## Crystals that contain yttrium: calculated elastic constant C12, elastic constant C33 and density of states near the Fermi level

We calculated the elastic constant C12, elastic constant C33 and density of states near the Fermi level of 12 crystals that contain yttrium with PBEsol in Quantum ESPRESSO 7.5, and the table collects the results.

```
crystal,structure,C12 (GPa),C33 (GPa),DOS within 0.2 eV of the Fermi level (states/eV per atom)
YSc2N3,P-3m1,100.11,402,0.03
CaYPS,P4/mmm,65.58,171,0.04
CaYAsS,P4/mmm,63.02,162,0.04
CaYSbS,P4/mmm,59.06,141,0.05
YScP2,P4/mmm,81.51,228,0.12
YScAs2,P4/mmm,75.71,206,0.12
YB2C2,P4/mbm,213.28,229,0.18
YAu2,I4/mmm,100.36,225,0.36
YAg2,I4/mmm,80.92,153,0.41
YGa2,P6/mmm,55.46,96,0.42
YRu2Si2,I4/mmm,119.85,243,0.51
YTe,WC type,45.52,144,1.31
```

The highest elastic constant C12 belongs to YB2C2, at 213.28 GPa. The lowest belongs to YTe, at 45.52 GPa. A higher elastic constant C12 tends to go with a higher elastic constant C33 in this table. YB2C2 and YSc2N3 go against this tendency: YB2C2 has the higher elastic constant C12 (213.28 GPa against 100.11 GPa), yet its elastic constant C33, 229 GPa, is lower than that of YSc2N3, 402 GPa. Although the elastic constant C12 of YSc2N3 (100.11 GPa) is close to that of YAu2 (100.36 GPa), their elastic constants C33 differ clearly: 402 GPa against 225 GPa.